Listed below are 10 crystals of space group Cm with their minimum direct gap, formation energy, density and mean nearest-neighbour distance. All values were calculated with PBEsol, using the unnamed code.

| crystal | minimum direct gap (eV) | formation energy (eV/atom) | density (g/cm³) | mean nearest-neighbour distance (Å) |
|---|---|---|---|---|
| Mg5Se2S3 | 2.748 | -1.33 | 2.6 | 2.471 |
| Sc2Al3BN6 | 1.980 | -1.30 | 3.3 | 1.773 |
| Al3SbAsP | 0.786 | -0.35 | 3.6 | 2.435 |
| Al5In2Sb4AsP2 | 0.558 | -0.20 | 4.4 | 2.523 |
| AlGa4SbAs4 | 0.310 | -0.28 | 5.1 | 2.468 |
| Y2ScAlN4 | 1.101 | -1.59 | 5.2 | 2.141 |
| Sc3Ga2InN6 | 1.407 | -1.02 | 6.1 | 2.171 |
| ZnCd3HgSe5 | 0.185 | -0.51 | 6.1 | 2.559 |
| LuAlGa2O6 | 2.439 | -2.53 | 6.2 | 1.864 |
| CdSn5O6 | 0.905 | -1.17 | 6.6 | 2.158 |

The lowest formation energy is that of LuAlGa2O6, -2.53 eV/atom. The highest is that of Al5In2Sb4AsP2, -0.20 eV/atom. Crystals with a larger minimum direct gap mostly have a lower formation energy. One exception: Sc2Al3BN6 has a larger minimum direct gap than Y2ScAlN4, 1.980 eV against 1.101 eV, but a higher formation energy, -1.30 eV/atom against -1.59 eV/atom. A further exception is Al5In2Sb4AsP2 against ZnCd3HgSe5. Its minimum direct gap is larger, 0.558 eV to 0.185 eV, but its formation energy, -0.20 eV/atom, is higher than the -0.51 eV/atom of ZnCd3HgSe5. The 3 crystals that contain arsenic have a mean formation energy of -0.28 eV/atom. The others average -1.35 eV/atom. A calculated crystal is not necessarily one that can be made, and some of those here exist only on paper.